I ran PBEsol calculations in ABINIT on 6 crystals with the cubic perovskite structure that contain oxygen, and the table below collects their maximum atomic spin moment, degree of spin polarisation near the Fermi level and density of states near the Fermi level. I took the mean atomic mass from the formula, not from the calculations.

| crystal | max. spin moment of an atom (μB) | degree of spin polarisation (%) | mean atomic mass (u) | DOS within 0.2 eV of the Fermi level (states/eV per atom) |
|---|---|---|---|---|
| CaCoO3 | 1.835 | 75.5 | 29 | 0.6 |
| BaCrO3 | 1.804 | 99.1 | 47 | 0.7 |
| CeGaO3 | 0.973 | 100.0 | 52 | 1.8 |
| SrCoO3 | 1.837 | 74.1 | 39 | 0.6 |
| SrRuO3 | 0.987 | 6.1 | 47 | 0.5 |
| MgCoO3 | 1.817 | 77.9 | 26 | 0.7 |

The degree of spin polarisation near the Fermi level is highest for CeGaO3 and lowest for SrRuO3, at 100.0 % and 6.1 % respectively. On the whole, the degree of spin polarisation near the Fermi level follows the density of states near the Fermi level: a higher density of states near the Fermi level mostly comes with a higher degree of spin polarisation near the Fermi level. I see a steady fall of the degree of spin polarisation near the Fermi level in the series MgCoO3 77.9 %, CaCoO3 75.5 %, SrCoO3 74.1 %, where one element moves down its group.